### Crystals that contain copper: formation energies

In this exercise we look at 10 crystals that contain copper. Their formation energies were calculated with rev-vdW-DF2, using Quantum ESPRESSO, and are listed in the table. The mean atomic mass follows from the chemical formula alone and did not need any calculation.

| crystal | structure | mean atomic mass (u) | formation energy (eV/atom) |
|---|---|---|---|
| CuSn2SbF8 | P4mm | 47.9 | -1.984 |
| CuGeSb2S5 | P3m1 | 60.0 | -0.290 |
| CuSnS2 | P4mm | 61.6 | -0.277 |
| AlCuSb4Te8 | C2/m | 114.2 | -0.125 |
| ZnCu3S4 | P4mm | 48.0 | -0.075 |
| CuGeSb2Te5 | P3m1 | 113.1 | -0.056 |
| InCuBi | I4mm | 129.1 | 0.175 |
| CuAsH4 | Cmmm | 23.8 | 0.498 |
| CuBiHN | R3m | 71.9 | 0.693 |
| CuAgGe4N6 | Amm2 | 45.5 | 0.776 |

Sorting by mean atomic mass does not bring the formation energy into any recognisable order for this set. The formation energy ranges from -1.984 eV/atom for CuSn2SbF8 to 0.776 eV/atom for CuAgGe4N6.